Substitution energy, distance to the site's neighbours and density of states near the Fermi level of germanium-doped crystals

Listed here are 10 germanium-doped crystals together with their substitution energy, distance to the site's neighbours and density of states near the Fermi level, each obtained from a PBEsol calculation in the unnamed code.

| crystal | crystal structure | defect | substitution energy (eV) | mean distance to neighbours (Å) | DOS within 0.4 eV of the Fermi level (states/eV per atom) |
|---|---|---|---|---|---|
| Al2CuO4 | spinel | Ge-doped, cell of 28 atoms | 2.6 | 1.913 | 0.472 |
| HfTi3Si8 | C222 | Ge-doped, cell of 36 atoms | 0.3 | 2.703 | 0.361 |
| Fe2Si | I4/mmm | Ge-doped, cell of 27 atoms | 1.2 | 2.386 | 0.872 |
| AlCo | CsCl type | Ge-doped, cell of 32 atoms | 0.8 | 2.421 | 0.569 |
| AlPt | P2_13 | Ge-doped, cell of 32 atoms | 1.4 | 2.612 | 0.125 |
| Ga2SbAs | R3m | Ge-doped, cell of 28 atoms | 0.7 | 2.453 | 0.130 |
| NbPt2Si3 | Pmc2_1 | Ge-doped, cell of 24 atoms | 0.5 | 2.650 | 0.309 |
| Nb3In | Pm-3n | Ge-doped, cell of 32 atoms | -1.3 | 2.846 | 1.250 |
| AlP | NiAs type | Ge-doped, cell of 48 atoms | 1.6 | 2.590 | 0.218 |
| Nb3Sn | Pm-3n | Ge-doped, cell of 32 atoms | -0.5 | 2.852 | 1.125 |

The distance to the site's neighbours is largest for Ge-doped Nb3Sn and smallest for Ge-doped Al2CuO4, with values of 2.852 Å and 1.913 Å. The distance to the site's neighbours and the substitution energy tend to move in opposite directions: a larger distance to the site's neighbours usually comes with a lower substitution energy. Not every pair follows the pattern. For Ge-doped AlPt and Ge-doped AlCo, the distances to the site's neighbours are 2.612 Å and 2.421 Å, so Ge-doped AlPt has the larger distance to the site's neighbours, yet the substitution energies are 1.4 eV and 0.8 eV, and the substitution energy of Ge-doped AlPt is the higher one. The 3 crystals that contain niobium have a mean distance to the site's neighbours of 2.783 Å, and the others one of 2.440 Å.